Films with (11-20) faces: work function, density of states near the Fermi level and surface energy

The table lists work function, density of states near the Fermi level and surface energy for 6 films with (11-20) faces. All values were calculated with PBE in VASP 6.6.1.

| crystal | crystal structure | film | work function (eV) | DOS within 0.2 eV of the Fermi level (states/eV per atom) | surface energy (J/m²) |
|---|---|---|---|---|---|
| Li2Ag(11-20) | R3m | 5.9 Å | 3.0 | 0.33 | 0.521 |
| NbMoN2(11-20) | P-6m2 | 7.4 Å | 4.1 | 0.44 | 1.642 |
| Al3Cu(11-20) | R-3m | 4.3 Å | 4.4 | 0.41 | 1.048 |
| InNi4Sb(11-20) | P-6m2 | 8.6 Å | 4.5 | 0.80 | 1.016 |
| Ni2Pd(11-20) | P-3m1 | 6.6 Å | 4.6 | 1.79 | 1.752 |
| IrRu(11-20) | WC type | 8.2 Å | 4.7 | 1.59 | 3.258 |

In most cases, the density of states near the Fermi level is higher when the work function is larger. This is a tendency, not a law. Not every crystal fits. Al3Cu(11-20) has a larger work function than NbMoN2(11-20) (4.4 eV against 4.1 eV), but a lower density of states near the Fermi level (0.41 states/eV per atom against 0.44 states/eV per atom).